Table of effective electron mass, band gap and density for crystals that contain zinc

I calculated the effective electron mass, band gap and density of 9 crystals that contain zinc with r2SCAN, using VASP, and collected the results in the following table.

```
crystal     structure  electron mass (mₑ)  band gap (eV)  density (g/cm³)
Zn4CdSe4S        Imm2                0.13          1.753            5.168
ZnCd4Se2S3       Imm2                0.13          1.212            5.030
Zn2GePb2O8       C2/m                0.20          0.775            7.269
MgZnCd2O4        Amm2                0.20          0.961            5.361
ZnGeO3            R3c                0.25          2.380            6.484
Mg3ZnS4          C2/m                0.35          2.248            3.217
Zn2SiH2O5        Imm2                0.42          3.814            3.477
Ca4ZnO5        I4/mmm                0.49          3.105            3.871
ZnBe2H6          C222                0.55          5.685            1.657
```

The highest density in the table was found for Zn2GePb2O8, at 7.269 g/cm³, while the lowest density was that of ZnBe2H6, at 1.657 g/cm³. When the crystals were compared, those with a larger band gap mostly had a lower density. This did not hold for ZnGeO3 and ZnCd4Se2S3. The band gap of ZnGeO3 was larger, 2.380 eV against 1.212 eV, yet its density was higher, 6.484 g/cm³ against 5.030 g/cm³.